**Defect formation energy and maximum atomic spin moment of point defects in crystals that contain oxygen**

The table lists defect formation energy and maximum atomic spin moment for 11 point defects in crystals that contain oxygen, calculated with PBE in SIESTA.

```
crystal    crystal structure                                      defect  defect formation energy (eV)  max. spin moment of an atom (μB)
MgZnW2O8                  P2   W vacancy (site 2 of 2), cell of 23 atoms                        16.745                               1.3
Zr2SiGeO8                I-4  Zr vacancy (site 2 of 2), cell of 23 atoms                        16.613                               0.5
ZrHfSi2O8                I-4  Si vacancy (site 1 of 2), cell of 23 atoms                        12.975                               0.7
BaSrMgWO6              F-43m          Mg-on-W antisite, cell of 40 atoms                         8.645                               0.5
AlInO3                   R3c                In vacancy, cell of 39 atoms                         7.598                               0.5
Nb2O5                   C2/c                Nb vacancy, cell of 27 atoms                         6.963                               1.3
Zn5Cd2O7                 R3m  Zn vacancy (site 3 of 5), cell of 41 atoms                         5.699                               0.4
Ti3WO8                  Cmmm  Ti vacancy (site 1 of 2), cell of 23 atoms                         4.765                               0.0
CoPdO2                  R-3m                Co vacancy, cell of 27 atoms                         2.808                               0.2
GeFe2O4               spinel         Fe-on-Ge antisite, cell of 28 atoms                         0.000                               3.9
LuVFeO4                  R3m                Fe vacancy, cell of 27 atoms                        -0.303                               3.8
```

Of the crystals listed, the Fe-on-Ge antisite in GeFe2O4 has the largest maximum atomic spin moment (3.9 μB) and the Ti vacancy in Ti3WO8 the smallest maximum atomic spin moment (0.0 μB). Across these crystals, the defect formation energy gives no clear indication of the maximum atomic spin moment.

Defect energies are for neutral defects, with atoms exchanged with the pure elements.